# Birefringence and electronic permittivity of crystals that contain oxygen

I ran HLE16 calculations in VASP for 9 crystals that contain oxygen, and the table collects the resulting birefringence and electronic permittivity. For the structures themselves, a relaxation with r2SCAN was done first, and these calculations start from it. The mean atomic mass in the table is not a calculated result. It follows directly from the formula.

<table>
<tr><th>crystal</th><th>mean atomic mass (u)</th><th>birefringence, extraordinary less ordinary index</th><th>electronic relative permittivity</th></tr>
<tr><td>LaGaO3 (R-3c)</td><td>51.33</td><td>-0.09</td><td>5.6</td></tr>
<tr><td>Ba2ZnWO6 (Fm-3m)</td><td>61.99</td><td>0.00</td><td>4.3</td></tr>
<tr><td>Sr2ZnWO6 (I4/m)</td><td>52.05</td><td>0.01</td><td>4.1</td></tr>
<tr><td>ScIn3O6 (R3)</td><td>48.54</td><td>-0.05</td><td>4.0</td></tr>
<tr><td>GaIn3O6 (R3)</td><td>51.02</td><td>-0.04</td><td>3.9</td></tr>
<tr><td>YIn3O6 (R3)</td><td>52.94</td><td>-0.05</td><td>3.8</td></tr>
<tr><td>AlIn3O6 (R3)</td><td>46.74</td><td>-0.04</td><td>3.7</td></tr>
<tr><td>Ga2O3 (R-3c)</td><td>37.49</td><td>-0.02</td><td>3.7</td></tr>
<tr><td>BeO (zinc blende)</td><td>12.51</td><td>0.00</td><td>2.8</td></tr>
</table>

- If you compare electronic permittivities and mean atomic masses, the crystals with the higher electronic permittivities mostly also have the higher mean atomic masses.
- The trend does not hold everywhere. LaGaO3 has a higher electronic permittivity than YIn3O6 (5.6 vs. 3.8), and still its mean atomic mass (51.33 u) is lower than that of YIn3O6 (52.94 u).
- At the top end of the electronic permittivity column sits LaGaO3 with 5.6. At the bottom end sits BeO with 2.8.